Calculations with revTPSS in VASP provided the maximum zone-centre phonon frequency without LO shift and volume per atom of the 11 crystals with the rock-salt structure in the table.

| crystal | max. phonon at Γ, no LO shift (cm⁻¹) | volume per atom (Å³) |
|---|---|---|
| TiC | 554.5 | 10.09 |
| AlN | 457.4 | 8.34 |
| MgO | 393.6 | 9.44 |
| ScN | 327.1 | 11.50 |
| CaO | 304.0 | 14.06 |
| LuS | 291.8 | 19.12 |
| YSb | 167.5 | 29.27 |
| LuTe | 153.4 | 26.77 |
| AgCl | 118.1 | 21.04 |
| BaO | 107.7 | 21.75 |
| PbS | 77.4 | 26.27 |

The largest volume per atom in the table is found for YSb, with 29.27 Å³. The smallest volume per atom is that of AlN, with 8.34 Å³. In general, the volume per atom is smaller where the maximum zone-centre phonon frequency without LO shift is higher. An exception is YSb: its maximum zone-centre phonon frequency without LO shift is higher than that of BaO (167.5 cm⁻¹ against 107.7 cm⁻¹), yet its volume per atom is larger (29.27 Å³ against 21.75 Å³).